### Minimum direct gap and volume per atom in crystals with the zinc-blende structure

The table lists the minimum direct gap and volume per atom of 11 crystals with the zinc-blende structure, calculated with WC in SIESTA 5.4.2.

```
crystal  minimum direct gap (eV)  volume per atom (Å³)
BeO                          7.4                  6.93
SiC                          4.5                 10.52
AlN                          4.2                 10.56
BAs                          3.3                 13.92
AlP                          3.3                 20.75
BSb                          3.0                 18.23
ZnSe                         1.3                 22.93
CdS                          1.2                 24.47
SnC                          0.9                 16.38
CdSe                         0.6                 27.86
ZrC                          0.5                 16.18
```

The data show a tendency for the volume per atom to be smaller in crystals whose minimum direct gap is larger. ZnSe and ZrC run counter to this trend. The minimum direct gap is 1.3 eV for ZnSe and 0.5 eV for ZrC, whereas the volume per atom is 22.93 Å³ and 16.18 Å³, so that the volume per atom of ZnSe is larger despite its larger minimum direct gap.